## The density and mean nearest-neighbour distance of crystals of space group P6_3mc, as calculated

For 15 crystals of space group P6_3mc, I calculated the density and mean nearest-neighbour distance with PET-OMAD-S in UPET 0.3.1, and the results are in the table below. Keep in mind that the mean atomic mass comes from the formula, not from the calculations.

| crystal | mean atomic mass (u) | density (g/cm³) | mean nearest-neighbour distance (Å) |
|---|---|---|---|
| MgHgTe2 | 120.02 | 5.9 | 2.7967 |
| YAgSn | 105.16 | 7.6 | 2.8552 |
| ZnTe | 96.49 | 5.7 | 2.6287 |
| BaReO3 | 74.31 | 8.2 | 2.1553 |
| ZnSe | 72.18 | 5.4 | 2.4391 |
| WMo3N4 | 65.96 | 11.1 | 2.1521 |
| Zn3Se2S | 64.36 | 5.0 | 2.3779 |
| ZnS | 48.72 | 4.2 | 2.3193 |
| Zn2CdO3 | 48.53 | 6.1 | 1.9925 |
| In2BN3 | 47.08 | 6.4 | 1.8567 |
| GeC | 42.32 | 5.9 | 1.9750 |
| ZnO | 40.69 | 5.7 | 1.9708 |
| SiGeO4 | 27.45 | 2.4 | 1.6281 |
| GaAl3N4 | 25.84 | 4.0 | 1.8990 |
| Sc2BN3 | 23.79 | 3.4 | 1.8161 |

The largest mean nearest-neighbour distance belongs to YAgSn (2.8552 Å), while SiGeO4 has the smallest (1.6281 Å). On the whole, the mean nearest-neighbour distance rises with the mean atomic mass in this table. Against this, BaReO3 has a higher mean atomic mass than Zn3Se2S (74.31 u against 64.36 u), while its mean nearest-neighbour distance is smaller: 2.1553 Å against 2.3779 Å.